### Log entry, single layers: ionisation energy and electron affinity

What follows are 7 single layers with their ionisation energy and electron affinity. Every value comes from our own RPBE calculations in GPAW 26.7.0. Keep in mind that the geometries were taken from a rev-vdW-DF2 relaxation done beforehand.

```
crystal  ionisation energy (eV)  electron affinity (eV)
MoTe2                       4.8                   3.664
AsN                         5.0                   3.084
PbO                         4.2                   1.487
GeSe                        4.4                   3.262
WMoTe4                      4.7                   3.552
MoO3                        8.1                   6.656
WS2                         5.6                   3.640
```

Where the ionisation energy is higher, the electron affinity is usually larger too. An exception to watch for is AsN. Its ionisation energy of 5.0 eV is above the 4.7 eV of WMoTe4, and still its electron affinity (3.084 eV) is smaller than that of WMoTe4 (3.552 eV).

For the 3 entries that contain molybdenum, the mean electron affinity comes to 4.624 eV. For all other entries it is 2.868 eV. The largest electron affinity belongs to MoO3, with 6.656 eV, and the smallest electron affinity to PbO, with 1.487 eV.